Computed mean nearest-neighbour distance and isotopically pure lattice thermal conductivity at 300 K for crystals of space group R-3m

Calculated mean nearest-neighbour distance and isotopically pure lattice thermal conductivity at 300 K for 7 crystals of space group R-3m follow. Method: PET-MAD-S 1.6, program: UPET.

```json
[
  {"crystal": "LiAlO2", "mean nearest-neighbour distance (Å)": 1.9538, "lattice thermal conductivity at 300 K, single isotopes (W/(m K))": 26},
  {"crystal": "Ga3AlN4", "mean nearest-neighbour distance (Å)": 2.0776, "lattice thermal conductivity at 300 K, single isotopes (W/(m K))": 10},
  {"crystal": "NaTlO2", "mean nearest-neighbour distance (Å)": 2.3405, "lattice thermal conductivity at 300 K, single isotopes (W/(m K))": 6},
  {"crystal": "KTlO2", "mean nearest-neighbour distance (Å)": 2.4232, "lattice thermal conductivity at 300 K, single isotopes (W/(m K))": 5},
  {"crystal": "RbTlO2", "mean nearest-neighbour distance (Å)": 2.4630, "lattice thermal conductivity at 300 K, single isotopes (W/(m K))": 4},
  {"crystal": "Sr2BrN", "mean nearest-neighbour distance (Å)": 2.7915, "lattice thermal conductivity at 300 K, single isotopes (W/(m K))": 3},
  {"crystal": "Sr2PBr", "mean nearest-neighbour distance (Å)": 3.0917, "lattice thermal conductivity at 300 K, single isotopes (W/(m K))": 2}
]
```

The ranking by mean nearest-neighbour distance is the ranking by isotopically pure lattice thermal conductivity at 300 K turned around, without exception. Down the group, isotopically pure lattice thermal conductivity at 300 K falls at each step: NaTlO2 6 W/(m K), KTlO2 5 W/(m K), RbTlO2 4 W/(m K).